For 7 crystals with the rock-salt structure, the table reports formation energy and lattice parameter a as obtained from calculations with TPSS. These calculations were carried out in VASP 6.6.1.

```
crystal  formation energy (eV/atom)  a (Å)
VN                           -1.034  4.111
TaN                          -0.891  4.416
NbN                          -0.913  4.419
SrO                          -2.789  5.182
GeSe                         -0.264  5.588
ErAs                         -1.580  5.775
SnS                          -0.469  5.817
```

Of the crystals listed, SnS has the largest lattice parameter a, at 5.817 Å. The smallest lattice parameter a belongs to VN, at 4.111 Å. Knowing the lattice parameter a of a crystal in this table says little about its formation energy.